We calculated the mean nearest-neighbour distance and lattice parameter c of 12 crystals of space group Amm2 that contain chlorine with PBE, using GPAW 26.7.0, and collected the results in the table below. The mean atomic mass is set by the formula alone, not by the calculations.

<table>
<tr><th>crystal</th><th>mean nearest-neighbour distance (Å)</th><th>mean atomic mass (u)</th><th>c (Å)</th></tr>
<tr><td>CsRbSr2Cl6</td><td>3.002</td><td>60.63</td><td>14.572</td></tr>
<tr><td>Ta2Ag2P3Cl3</td><td>2.521</td><td>77.69</td><td>13.831</td></tr>
<tr><td>CsPbCl3</td><td>3.034</td><td>89.29</td><td>11.255</td></tr>
<tr><td>Sr2Zr2P3Cl3</td><td>2.671</td><td>55.70</td><td>13.028</td></tr>
<tr><td>Na2Ta2P3Cl3</td><td>2.601</td><td>60.72</td><td>14.858</td></tr>
<tr><td>Ta2Au2P3Cl3</td><td>2.497</td><td>95.51</td><td>13.355</td></tr>
<tr><td>Sr2Zr2Bi3Cl3</td><td>2.864</td><td>109.10</td><td>14.099</td></tr>
<tr><td>Sr2Bi2BrClO4</td><td>2.506</td><td>77.25</td><td>12.980</td></tr>
<tr><td>Li2Ta2P3Cl3</td><td>2.536</td><td>57.51</td><td>14.042</td></tr>
<tr><td>Sr2Zr2Sb3Cl3</td><td>2.842</td><td>82.93</td><td>13.698</td></tr>
<tr><td>Sr2Zr2As3Cl3</td><td>2.761</td><td>68.88</td><td>13.213</td></tr>
<tr><td>Cs2Pb2Cl5F</td><td>2.889</td><td>87.65</td><td>11.398</td></tr>
</table>

In this set, the mean nearest-neighbour distance and the mean atomic mass seem to vary independently of each other. Along Sr2Zr2P3Cl3 2.671 Å, Sr2Zr2As3Cl3 2.761 Å, Sr2Zr2Sb3Cl3 2.842 Å, Sr2Zr2Bi3Cl3 2.864 Å, where only one element changes down its group, the mean nearest-neighbour distance climbs step by step. Of all entries, CsPbCl3 has the largest mean nearest-neighbour distance (3.034 Å) and Ta2Au2P3Cl3 the smallest mean nearest-neighbour distance (2.497 Å).